We report the work function and density of states near the Fermi level of 13 films that contain platinum. All values were obtained from PBEsol calculations performed with CP2K 2026.2. Prior to these calculations, all structures had been relaxed using r2SCAN.

```
crystal         crystal structure    film  work function (eV)  DOS within 0.2 eV of the Fermi level (states/eV per atom)
YPt2Ge2(110)               P4/nmm   8.4 Å                4.33                                                      0.388
InPt3(111)             Cu3Au type  11.5 Å                5.02                                                      0.891
Pt3O4(111)                  Pm-3n   6.4 Å                5.55                                                      0.835
Pt4B(0001)                   R-3m  21.0 Å                5.70                                                      0.747
NiPt3Si4(010)              P2_1/m   3.5 Å                4.84                                                      0.390
Pd2Pt7(0001)                P-31m  13.5 Å                5.94                                                      2.126
CoPtSi2(001)                 P2_1   4.7 Å                5.07                                                      0.526
Al3NiCuPt(110)               P4mm   4.2 Å                4.85                                                      0.509
Al3NiPt(11-20)               P3m1   6.2 Å                4.68                                                      0.475
MgPd2Pt5(100)              I4/mmm   9.7 Å                5.36                                                      1.193
Pd5PtSi3(010)                Amm2  11.1 Å                4.74                                                      0.274
Pt5Rh(110)                 P4/mmm   5.8 Å                5.76                                                      1.858
PtRu(11-20)               WC type   6.8 Å                5.15                                                      1.517
```

Among the crystals considered, Pd2Pt7(0001) has the highest density of states near the Fermi level (2.126 states/eV per atom), while Pd5PtSi3(010) has the lowest (0.274 states/eV per atom). The density of states near the Fermi level generally follows the work function, being higher in crystals whose work function is larger.

A counterexample is given by Pt4B(0001) and PtRu(11-20). With a work function of 5.70 eV, Pt4B(0001) exceeds PtRu(11-20) (5.15 eV) in this respect, but its density of states near the Fermi level, 0.747 states/eV per atom, is lower than the 1.517 states/eV per atom found for PtRu(11-20). Averaged over the 3 crystals that contain silicon, the density of states near the Fermi level is 0.397 states/eV per atom. The other crystals average 1.054 states/eV per atom. With work function values of 5.70 eV and 5.76 eV, Pt4B(0001) and Pt5Rh(110) are nearly matched, yet their density of states near the Fermi level is 0.747 states/eV per atom and 1.858 states/eV per atom, respectively.